For 8 films that contain sulfur, the band gap and mean nearest-neighbour distance given below were computed with VASP at the PBEsol level.

| crystal | crystal structure | film | band gap (eV) | mean nearest-neighbour distance (Å) |
|---|---|---|---|---|
| Si3SO5(110) | – | 9 Å, S at the surface | 0.000 | 1.808 |
| ZnS(110) | – | 10 Å, S at the surface | 2.400 | 2.278 |
| NaYbS2(11-20) | R-3m | 7.7 Å | 2.522 | 2.610 |
| MgNi4S6(0001) | R-3 | 10.7 Å | 0.000 | 2.236 |
| RuS2(100) | Pnnm | 4.5 Å | 0.000 | 2.161 |
| SrCa4S5(11-20) | R-3m | 4.0 Å | 2.877 | 2.651 |
| K2S(111) | antifluorite | 8.5 Å | 2.125 | 3.175 |
| InS(010) | Pnnm | 16.0 Å | 0.000 | 2.552 |

The mean nearest-neighbour distance ranges from 1.808 Å for Si3SO5(110) to 3.175 Å for K2S(111). In general, the mean nearest-neighbour distance is larger where the band gap is larger, although the relation is not strict. This tendency is not without exceptions. Although NaYbS2(11-20) has the larger band gap (2.522 eV against 2.125 eV for K2S(111)), its mean nearest-neighbour distance of 2.610 Å is smaller than that of K2S(111), 3.175 Å.